### Films with (110) faces: computed work function and surface energy

The table below gives the work function and surface energy of 10 films with (110) faces, all calculated with PBE in VASP.

```
crystal	crystal structure	film	work function (eV)	surface energy (J/m²)
NaIn(110)	CsCl type	10.7 Å	2.8	0.2
LaMgHg2(110)	Heusler	5.3 Å	3.6	0.7
LiSn(110)	P2/m	8.1 Å	4.0	0.4
TiNbSi4(110)	F222	8.3 Å	4.2	2.4
Co(110)	fcc	15.0 Å	4.4	2.4
WSiGe(110)	I4mm	4.6 Å	4.5	1.9
Fe3Co2Ni(110)	P4/mmm	4.1 Å	4.7	2.0
GaCo(110)	CsCl type	10.2 Å	4.8	1.4
NiMo(110)	P4/nmm	11.1 Å	4.8	2.2
ZnHgO2(110)	Cmmm	12.2 Å	5.7	0.2
```

ZnHgO2(110) has the largest work function in the table (5.7 eV). The smallest work function belongs to NaIn(110) (2.8 eV). In this table the work function and the surface energy show no clear relation.